Each row of the table is one of 6 crystals of space group I4_1/amd that contain oxygen, with its band gap and c-axis lattice thermal conductivity at 300 K as obtained from PBEsol calculations in VASP 6.6.1.

| crystal | band gap (eV) | c-axis lattice thermal conductivity at 300 K (W/(m K)) |
|---|---|---|
| HfSiO4 | 5.3 | 20.29 |
| SiO2 | 6.0 | 79.52 |
| HfTiO4 | 3.6 | 2.66 |
| YVO4 | 2.9 | 10.20 |
| ZrSiO4 | 4.7 | 22.57 |
| InPO4 | 3.1 | 8.66 |

At 6.0 eV, the band gap of SiO2 is the largest in this set, while YVO4 has the smallest band gap, 2.9 eV. Across most of the table, the crystals with a larger band gap are also the ones with a higher c-axis lattice thermal conductivity at 300 K. One exception is HfTiO4 compared with YVO4: its band gap is larger, 3.6 eV against 2.9 eV, but its c-axis lattice thermal conductivity at 300 K of 2.66 W/(m K) is lower than the 10.20 W/(m K) of YVO4. Taken together, the 3 crystals in the table that contain silicon have a mean band gap of 5.3 eV. For the other crystals, the mean is 3.2 eV.